For 16 crystals that contain scandium, the density and static permittivity were calculated with PBEsol. The calculations were done in VASP. The table shows the results.

\begin{tabular}{lrr}
\hline
crystal & density (g/cm³) & static relative permittivity \\
\hline
ScF3 (R-3c) & 2.605 & 8.14 \\
ScInSiGeO7 (P1) & 4.593 & 11.25 \\
La2ScAlO6 (Cm) & 4.923 & 12.77 \\
ScP (zinc blende) & 2.490 & 12.98 \\
ScBO3 (R-3c) & 3.454 & 14.38 \\
MgSc2O4 (spinel) & 3.558 & 15.24 \\
Sc2ZnO4 (spinel) & 4.408 & 16.79 \\
ScAlN2 (Pmn2\_1) & 3.567 & 17.05 \\
RbScO2 (R-3m) & 4.672 & 18.83 \\
ScH3O3 (P6\_3/m) & 3.021 & 19.05 \\
ScGa2InO6 (P3m1) & 5.673 & 20.62 \\
ScGa2BiO6 (R3) & 7.165 & 26.36 \\
LuScIn2N4 (P2/m) & 8.475 & 44.12 \\
ScInN2 (I4\_1/amd) & 6.538 & 45.95 \\
Sc2GaN3 (P-3m1) & 5.267 & 46.54 \\
Y2ScInN4 (R-3m) & 6.255 & 52.07 \\
\hline
\end{tabular}

Among these crystals, the static permittivity is highest for Y2ScInN4, with 52.07. It is lowest for ScF3, with 8.14. Crystals with a higher density tend to have a higher static permittivity as well. This is a general trend and not a strict rule.

Comparing La2ScAlO6 and ScH3O3 shows an exception. The density is higher for La2ScAlO6 (4.923 g/cm³) than for ScH3O3 (3.021 g/cm³). The static permittivity, however, is lower for La2ScAlO6 (12.77) than for ScH3O3 (19.05). The mean static permittivity differs between two groups. It is 41.15 for the 5 crystals that contain nitrogen. It is 16.04 for the others.